# Calculated band gap and mean nearest-neighbour distance for crystals of space group Pmmn that contain oxygen

For 17 crystals of space group Pmmn that contain oxygen, the table gives the band gap and mean nearest-neighbour distance as calculated with PBE. The calculations were run in VASP 6.6.1.

<table>
<tr><th>crystal</th><th>band gap (eV)</th><th>mean nearest-neighbour distance (Å)</th></tr>
<tr><td>ScBO3</td><td>3.32</td><td>1.48</td></tr>
<tr><td>LiMnO2</td><td>1.28</td><td>1.95</td></tr>
<tr><td>ZrHfO4</td><td>4.20</td><td>2.07</td></tr>
<tr><td>MgZnO2</td><td>1.88</td><td>2.13</td></tr>
<tr><td>HfTiO4</td><td>2.26</td><td>1.98</td></tr>
<tr><td>HfNbO4</td><td>0.00</td><td>2.05</td></tr>
<tr><td>RbNa2BO3</td><td>2.93</td><td>1.89</td></tr>
<tr><td>Nb2O5</td><td>2.31</td><td>1.86</td></tr>
<tr><td>CaCu2O3</td><td>0.00</td><td>1.95</td></tr>
<tr><td>TiSi2SnO8</td><td>1.76</td><td>1.82</td></tr>
<tr><td>MgTi2O5</td><td>3.07</td><td>1.87</td></tr>
<tr><td>MgCu2O3</td><td>0.00</td><td>1.95</td></tr>
<tr><td>ZnCu2O3</td><td>0.00</td><td>1.96</td></tr>
<tr><td>ZrTiO4</td><td>2.26</td><td>1.99</td></tr>
<tr><td>InBO3</td><td>1.78</td><td>1.50</td></tr>
<tr><td>CsNa2BO3</td><td>3.26</td><td>1.91</td></tr>
<tr><td>CaTi2O5</td><td>3.02</td><td>1.89</td></tr>
</table>

Comparing the band gap with the mean nearest-neighbour distance, there is no clear relation between them for this set of crystals. The band gap is almost the same for ScBO3 and CsNa2BO3, 3.32 eV and 3.26 eV, while the mean nearest-neighbour distance differs clearly, 1.48 Å against 1.91 Å.